Crystals that contain titanium: degree of spin polarisation near the Fermi level and maximum atomic spin moment

This table brings together 7 crystals that contain titanium and reports their degree of spin polarisation near the Fermi level and maximum atomic spin moment, which we compute with revPBE in GPAW. The crystal structures rest on a relaxation with PBEsol, carried out before the present calculations. Unlike the other columns, the mean atomic mass needs no calculation, since the formula fixes it.

| crystal | mean atomic mass (u) | degree of spin polarisation (%) | max. spin moment of an atom (μB) |
|---|---|---|---|
| TiFe2BiO6 (R3) | 46.5 | 20 | 3.56 |
| TiAu2 (I4/mmm) | 147.3 | 39 | 0.22 |
| TiCrCN (R3m) | 31.5 | 43 | 1.82 |
| TiTaO4 (Cmmm) | 48.8 | 50 | 0.40 |
| LaTiO3 (P3m1) | 47.0 | 99 | 0.76 |
| YTiAl2O6 (P4/mmm) | 28.7 | 100 | 0.90 |
| Cs2TiInH6 (Fm-3m) | 43.5 | 100 | 0.68 |

A larger maximum atomic spin moment usually goes with a lower mean atomic mass, although the trend is not strict. Compare TiFe2BiO6 with YTiAl2O6: the maximum atomic spin moment of TiFe2BiO6, 3.56 μB, exceeds that of YTiAl2O6, 0.90 μB, yet the mean atomic mass of TiFe2BiO6, 46.5 u, is higher than the 28.7 u of YTiAl2O6.